Calculated values of densities of states near the Fermi level for crystals that contain fluorine

This table holds calculated values, not measured ones: the densities of states near the Fermi level of 16 crystals that contain fluorine, obtained with PBE in VASP. Before these calculations, I relaxed the crystal structures with PBEsol. I did not calculate the mean atomic mass. It comes directly from the chemical formula.

```
crystal               DOS within 0.2 eV of the Fermi level (states/eV per atom)  mean atomic mass (u)
CdSiH3F3 (Pmmm)                                                           0.082                  25.1
KNaVF6 (F-43m)                                                            0.821                  25.2
TiCdH3F3 (Pmmm)                                                           0.121                  27.5
Ti2NClF2 (Pmmm)                                                           0.431                  30.5
CdGeH3F3 (Pmmm)                                                           0.100                  30.6
CuF2 (rutile)                                                             0.780                  33.8
CdSnH3F3 (Pmmm)                                                           0.116                  36.4
RbKRhF6 (F-43m)                                                           0.802                  37.9
LiTaF3 (P6_3/mmc)                                                         0.916                  49.0
Ba2Fe2S2OF2 (I4/mmm)                                                      0.389                  56.1
Ba2Ni2S2OF2 (I4/mmm)                                                      0.534                  56.7
TlCuF4 (R-3m)                                                             0.606                  57.3
Cs2PdF4 (I4/mmm)                                                          0.244                  64.0
Rb2TlWF6 (Fm-3m)                                                          1.603                  67.3
Ga2SbF (R-3m)                                                             0.202                  70.1
AgHg2F3 (P-3m1)                                                           0.263                  94.3
```

Knowing the mean atomic mass of a crystal in this table tells me little about its density of states near the Fermi level.